For 9 films with (11-20) faces I calculated the ionisation energy and electron affinity with LDA, using the unnamed plane-wave code, and collected the results below.

| crystal | crystal structure | film | ionisation energy (eV) | electron affinity (eV) |
|---|---|---|---|---|
| BN(11-20) | wurtzite | 5.1 Å | 6.801 | 2.988 |
| In2S3(11-20) | R-3 | 6.5 Å | 6.451 | 4.849 |
| Mg2ZnCdO4(11-20) | P3m1 | 6.6 Å | 6.011 | 4.236 |
| GaAlP2(11-20) | P3m1 | 9.6 Å | 5.773 | 4.183 |
| ZnCdTeSe(11-20) | R3m | 10.5 Å | 5.427 | 4.252 |
| Ga3AsP2(11-20) | P3m1 | 7.7 Å | 5.368 | 4.392 |
| MgSnN2(11-20) | R3m | 10.1 Å | 5.204 | 5.017 |
| Si2Ge3Sn(11-20) | P3m1 | 6.0 Å, H-capped | 4.797 | 3.413 |
| SiGe3(11-20) | R3m | 7.9 Å, H-capped | 4.578 | 3.488 |

MgSnN2(11-20) has the largest electron affinity in the table at 5.017 eV, and BN(11-20) the smallest at 2.988 eV. Ionisation energy and electron affinity show no clear connection in this set of crystals.